**Calculated values of density and minimum optical phonon frequency: crystals of two elements**

Calculated density and minimum optical phonon frequency are given below for 14 crystals of two elements. All values were obtained with PET-OMAD-S using UPET.

| crystal | density (g/cm³) | min. optical phonon at Γ (cm⁻¹) |
|---|---|---|
| Si3C (R-3m) | 2.623 | -84 |
| SiSn (P6_3/mmc) | 4.542 | 38 |
| VSi2 (P6_222) | 4.763 | 165 |
| SiGe7 (P3m1) | 4.979 | 49 |
| NbAl2 (I4/mmm) | 5.029 | 242 |
| Na2Tl (P6/mmm) | 5.085 | -46 |
| SnO2 (I4_1/amd) | 6.078 | 142 |
| YTe (WC type) | 6.354 | 164 |
| Bi4Te3 (R-3m) | 8.611 | 35 |
| In2Ru (Fddd) | 10.183 | 41 |
| TaMo3 (P4/mmm) | 12.294 | 124 |
| LaAu3 (P4/mmm) | 13.873 | -37 |
| Li2Au5 (C2/m) | 14.890 | 42 |
| Ta3Nb (P2/m) | 14.958 | 72 |

The minimum optical phonon frequency is highest for NbAl2, at 242 cm⁻¹, and lowest for Si3C, at -84 cm⁻¹. The minimum optical phonon frequency and the density do not appear to be related in any consistent way here.

Where a phonon frequency is shown with a minus sign, it is imaginary, and the structure cannot be regarded as stable in this form.